We start from a table of 13 films that contain sodium. For each one it gives the electron affinity, band gap and ionisation energy, as calculated with HSEsol in VASP. The structures were not relaxed with the same method: that step was done earlier with PBEsol.

```
crystal,crystal structure,film,electron affinity (eV),band gap (eV),ionisation energy (eV)
NaLi9O5(311),–,"14 Å, Na at the surface",1.03,2.47,3.5
NaZnP(100),P4/nmm,6.0 Å,3.18,1.10,4.3
Na4H2ClF(11-20),–,"7 Å, F at the surface",1.00,3.68,4.7
NaLiH4N2(010),Fdd2,10.5 Å,1.40,3.57,5.0
NaBeAs(11-20),P6_3/mmc,7.6 Å,2.78,2.29,5.1
Na2Ag5Br7(110),–,"14 Å, Na at the surface",2.95,2.50,5.4
Na2HCl(11-20),–,"7 Å, Cl at the surface",1.30,4.24,5.5
Na4H2BrCl(11-20),–,"7 Å, Br at the surface",1.51,4.28,5.8
Na4H2ICl(11-20),–,"7 Å, I at the surface",1.77,4.27,6.0
NaI(110),rock salt,6.8 Å,2.21,3.93,6.1
KNaI2(11-20),R-3m,9.4 Å,1.89,4.40,6.3
NaCl(110),rock salt,21.8 Å,1.57,5.69,7.3
NaAgH2F4(010),C2/m,3.5 Å,2.44,5.04,7.5
```

The band gap ranges from 1.10 eV for NaZnP(100) up to 5.69 eV for NaCl(110). As a rule, the band gap and the ionisation energy rise together here, although the rule need not hold for every pair. Not every pair follows this. Although Na4H2ClF(11-20) has a larger band gap than NaBeAs(11-20) (3.68 eV against 2.29 eV), its ionisation energy is lower (4.7 eV against 5.1 eV). The trend also fails for Na4H2BrCl(11-20) and NaI(110): Na4H2BrCl(11-20) has the larger band gap of the two (4.28 eV against 3.93 eV), but its ionisation energy is lower, 5.8 eV compared with 6.1 eV for NaI(110).